We take 11 crystals of the NiAs type and compare their density and lattice parameter a, calculated with PBEsol using GPAW 26.7.0. No calculation is needed for the mean atomic mass, since the formula fixes it.

```
crystal  mean atomic mass (u)  density (g/cm³)  a (Å)
InGe                       94            6.605   4.21
FeSb                       89            8.813   3.95
PtSe                      137           12.420   3.92
InP                        73            5.879   3.81
BaO                        77            6.295   3.77
ZrTe                      109            7.898   3.68
FeAs                       65            7.971   3.60
NiGe                       66            8.004   3.60
FeP                        43            6.176   3.29
TiS                        40            4.641   3.21
CoCu                       61            9.288   2.46
```

InGe has the largest lattice parameter a in the table, 4.21 Å, while CoCu has the smallest, 2.46 Å. A higher mean atomic mass usually comes with a larger lattice parameter a here, with some exceptions. The trend fails for PtSe and InGe. PtSe leads in mean atomic mass, 137 u to 94 u, and yet its lattice parameter a of 3.92 Å is smaller than the 4.21 Å of InGe. Compare ZrTe with FeSb as well. The mean atomic mass is higher for ZrTe, 109 u against 89 u, yet the lattice parameter a of ZrTe is smaller: 3.68 Å against 3.95 Å for FeSb. The series FeP 3.29 Å, FeAs 3.60 Å, FeSb 3.95 Å shows the lattice parameter a rising at each step down the group.